Table of density and lattice parameter a for crystals of space group P-62m that contain palladium

Using UPET at the PET-OMAD-S level, the density and lattice parameter a were obtained for 7 crystals of space group P-62m that contain palladium. They are listed below.

```
crystal  density (g/cm³)   a (Å)
Pd5Mo               12.0  4.7546
PdPtSi              12.9  6.4085
PdWGe               13.5  6.3062
Pd2Si                9.6  6.4635
Pd2Ge               10.8  6.7060
TiPdGe               8.2  6.5438
YAlPd                6.4  7.1043
```

Crystals with a higher density mostly have a smaller lattice parameter a. Compare PdPtSi with Pd5Mo: the density is 12.9 g/cm³ and 12.0 g/cm³ respectively, so PdPtSi has the higher density, yet its lattice parameter a is larger (6.4085 Å against 4.7546 Å). The largest lattice parameter a belongs to YAlPd (7.1043 Å) and the smallest to Pd5Mo (4.7546 Å).